Below are 12 crystals that contain cadmium. For each, the minimum optical phonon frequency, shear modulus, volume per atom and maximum zone-centre phonon frequency without LO shift are given. The values come from PET-OMat-S calculations in UPET.

| crystal | structure | min. optical phonon at Γ (cm⁻¹) | shear modulus (GPa) | volume per atom (Å³) | max. phonon at Γ, no LO shift (cm⁻¹) |
|---|---|---|---|---|---|
| MnCdTe2 | Pmn2_1 | 30 | 11.9 | 34.110 | 183 |
| MgZn3CdS5 | R3m | 38 | 25.7 | 21.922 | 377 |
| CdSb2 | Pna2_1 | 27 | 14.3 | 37.487 | 168 |
| MgCdGePbO6 | R3 | 99 | 62.1 | 12.082 | 599 |
| Cd2Co3Ni3N2 | P-4m2 | 97 | 75.3 | 11.489 | 576 |
| CsYCd8 | C2/m | 23 | 8.3 | 33.961 | 144 |
| ZnCdW2O8 | P2 | 81 | 40.6 | 12.437 | 836 |
| CdFe3Sn | R3m | 67 | 32.8 | 15.997 | 260 |
| Sr2CdP2 | Ibam | 71 | 21.5 | 27.680 | 269 |
| ZnCd2TeSe2 | Immm | −35 | 22.2 | 23.893 | 133 |
| Cd6HgTe7 | R3m | 15 | 12.7 | 36.466 | 146 |
| ZrCdSeO2 | P4/mmm | −243 | 43.9 | 18.842 | 479 |

As a rule, the maximum zone-centre phonon frequency without LO shift is higher where the shear modulus is higher. The rule is not strict. Not every pair fits. For ZnCd2TeSe2 the shear modulus is 22.2 GPa and the maximum zone-centre phonon frequency without LO shift is 133 cm⁻¹. For MnCdTe2 they are 11.9 GPa and 183 cm⁻¹. The maximum zone-centre phonon frequency without LO shift of ZnCd2TeSe2 is lower, although its shear modulus is higher. Of all entries, ZnCdW2O8 has the highest maximum zone-centre phonon frequency without LO shift: 836 cm⁻¹. At the other end is ZnCd2TeSe2, with 133 cm⁻¹. Crystals that contain oxygen: 3 entries, mean maximum zone-centre phonon frequency without LO shift 638 cm⁻¹. All others: mean maximum zone-centre phonon frequency without LO shift 251 cm⁻¹. A frequency listed with a minus sign is imaginary. The structure with such a mode is not stable in this form. A calculated result says nothing about synthesis. Some of these crystals are known only on paper.